# Table of sheets that contain tellurium with their density of states near the Fermi level and energy above the bulk

Below you'll find density of states near the Fermi level and energy above the bulk for 14 sheets that contain tellurium. These are calculated values (PBE+D3(BJ), run in GPAW 26.7.0).

```
crystal             form  DOS within 0.2 eV of the Fermi level (states/eV per atom)  energy above the bulk (J/m²)
NbTeSe      single layer                                                        1.0                          0.59
TaTeSe          4 layers                                                        0.9                          0.65
ZrHfVTe6        2 layers                                                        0.6                          0.58
TaGaTe4         2 layers                                                        0.4                          0.56
SnTeSe      single layer                                                        0.4                          0.43
SrZrTe6     single layer                                                        0.4                          0.54
Mo2Te3Se        2 layers                                                        0.3                          0.58
HfPtTe2S2   single layer                                                        0.3                          0.53
WMoTe4          4 layers                                                        0.3                          0.60
HfSnTe2S2   single layer                                                        0.2                          0.34
HfTeS           5 layers                                                        0.2                          0.45
Hf3Te3Se2S  single layer                                                        0.2                          0.45
ZrHfTe2Se2      4 layers                                                        0.2                          0.50
Sn3TeSe3S2      2 layers                                                        0.1                          0.35
```

As a rule, a higher density of states near the Fermi level goes along with a higher energy above the bulk in this table, though it doesn't hold for every pair. TaGaTe4 doesn't fit that tendency. Its density of states near the Fermi level is higher than that of WMoTe4 (0.4 states/eV per atom against 0.3 states/eV per atom), yet its energy above the bulk is lower (0.56 J/m² against 0.60 J/m²). Likewise for SnTeSe and Mo2Te3Se, the density of states near the Fermi level is higher for SnTeSe (0.4 states/eV per atom, compared with 0.3 states/eV per atom for Mo2Te3Se), and still the energy above the bulk of SnTeSe is lower (0.43 J/m², compared with 0.58 J/m²). The energy above the bulk ranges from 0.34 J/m² for HfSnTe2S2 up to 0.65 J/m² for TaTeSe. Taking the 3 crystals that contain tin as one group, their mean energy above the bulk is 0.37 J/m², while the other crystals average 0.55 J/m².